This file holds lattice thermal conductivity at 300 K, elastic constant C12, longitudinal speed of sound and elastic constant C44 for 8 crystals that contain phosphorus. The values come from PBEsol calculations run in the unnamed plane-wave code.

```
crystal,structure,lattice thermal conductivity at 300 K (W/(m K)),C12 (GPa),longitudinal speed of sound (km/s),C44 (GPa)
In3SbAsP,P3m1,9.7,37,3.973,22
Ga5SbAs3P,R3m,18.9,42,4.780,36
Ga4SbAs2P,R3m,19.3,43,4.762,35
AlIn5As3P3,P3m1,19.3,43,4.620,27
Al5Sb3P2,R3m,20.3,39,5.411,29
In5As3P2,R3m,23.1,41,4.294,25
AlGa5As2P4,P3m1,23.5,43,5.652,40
AlGa4P5,R3m,53.6,52,6.373,45
```

The highest longitudinal speed of sound belongs to AlGa4P5 (6.373 km/s). The lowest longitudinal speed of sound belongs to In3SbAsP (3.973 km/s). The table shows a trend. Where the elastic constant C44 is higher, the longitudinal speed of sound is mostly higher. One exception is Ga5SbAs3P. It has a higher elastic constant C44 than Al5Sb3P2 (36 GPa against 29 GPa), but its longitudinal speed of sound is lower (4.780 km/s against 5.411 km/s). Mean longitudinal speed of sound: 4.296 km/s for the 3 crystals that contain indium, 5.396 km/s for the others.